## Computed densities of states near the Fermi level across crystals of space group Imm2

Here we look at 7 crystals of space group Imm2. Their densities of states near the Fermi level were calculated in VASP with SCAN, and the table below shows the results. Before these calculations, all structures were relaxed with a different method, r2SCAN. The column with the mean atomic mass is derived from the formula and does not come from the calculations.

| crystal | mean atomic mass (u) | DOS within 0.2 eV of the Fermi level (states/eV per atom) |
|---|---|---|
| TaNbN2 | 75 | 0.05 |
| AlIn2As2N | 70 | 0.05 |
| TaVN2 | 65 | 0.07 |
| CoNiPdSi6 | 44 | 0.14 |
| TaWN2 | 98 | 0.33 |
| TaMoN2 | 76 | 0.34 |
| TaCrN2 | 65 | 0.52 |

In TaCrN2 0.52 states/eV per atom, TaMoN2 0.34 states/eV per atom, TaWN2 0.33 states/eV per atom, where only one element changes down a group of the periodic table, each step brings a lower density of states near the Fermi level. Knowing the density of states near the Fermi level of a crystal here tells you little about its mean atomic mass, since the two show no clear connection.